We calculated the electron affinity and mean nearest-neighbour distance for 7 films with (001) faces using PBE+D3(BJ) in CP2K, and the results are gathered in the table.

```json
[
  {"crystal": "AlInO3(001)", "crystal structure": "C2/m", "film": "11.7 Å", "electron affinity (eV)": 5.64, "mean nearest-neighbour distance (Å)": 1.84},
  {"crystal": "TeO2(001)", "crystal structure": "P4_32_12", "film": "9.3 Å", "electron affinity (eV)": 3.33, "mean nearest-neighbour distance (Å)": 1.95},
  {"crystal": "GeSnO4(001)", "crystal structure": "P-42_1m", "film": "12.2 Å", "electron affinity (eV)": 5.88, "mean nearest-neighbour distance (Å)": 1.96},
  {"crystal": "SrCuO2(001)", "crystal structure": "Cmcm", "film": "3.9 Å", "electron affinity (eV)": 3.77, "mean nearest-neighbour distance (Å)": 2.00},
  {"crystal": "MgO(001)", "crystal structure": "rock salt", "film": "4.2 Å", "electron affinity (eV)": 1.89, "mean nearest-neighbour distance (Å)": 2.12},
  {"crystal": "CsGaS2(001)", "crystal structure": "C2/c", "film": "8.3 Å", "electron affinity (eV)": 2.68, "mean nearest-neighbour distance (Å)": 2.55},
  {"crystal": "SrS(001)", "crystal structure": "rock salt", "film": "12.0 Å", "electron affinity (eV)": 1.65, "mean nearest-neighbour distance (Å)": 2.98}
]
```

The electron affinity mostly runs against the mean nearest-neighbour distance. Crystals whose mean nearest-neighbour distance is larger generally show a smaller electron affinity. The trend does not hold for GeSnO4(001) compared with AlInO3(001). Although GeSnO4(001) has the larger mean nearest-neighbour distance, 1.96 Å against 1.84 Å, its electron affinity of 5.88 eV is larger than the 5.64 eV of AlInO3(001). Although the mean nearest-neighbour distance of TeO2(001) (1.95 Å) nearly matches that of GeSnO4(001) (1.96 Å), the electron affinity of TeO2(001) is 3.33 eV, well away from the 5.88 eV of GeSnO4(001). The largest electron affinity in the table belongs to GeSnO4(001), at 5.88 eV. At the other end, SrS(001) has the smallest electron affinity, at 1.65 eV.